Listed here are the gap between filled and empty levels and maximum atomic spin moment of 7 point defects in crystals that contain antimony. All values were obtained from r2SCAN calculations run in VASP 6.6.1. All structures were relaxed with PBE before these calculations were carried out.

```
crystal      crystal structure                                      defect  gap between filled and empty levels (eV)  max. spin moment of an atom (μB)
Bi2Sb2Te3S3                  –           Ti-doped, sheet, cell of 20 atoms                                      0.45                              0.80
BiSbO4                    C2/c                                      25% Pb                                      0.37                              0.24
AlGaSbAs                  Pmm2                                    12.5% Fe                                      0.21                              3.51
Al4SbAs3                 P-43m         Al-on-As antisite, cell of 32 atoms                                      0.16                              0.16
TaSbO5                    C2/m                Ta vacancy, cell of 27 atoms                                      0.00                              0.90
K2BiSbO6                    R3                  Sn-doped, cell of 40 atoms                                      0.00                              0.12
BiSbTe2Se                    –  Bi-on-Se antisite, sheet, cell of 20 atoms                                      0.00                              0.25
```

Within this table, maximum atomic spin moment cannot be predicted from gap between filled and empty levels in any evident way.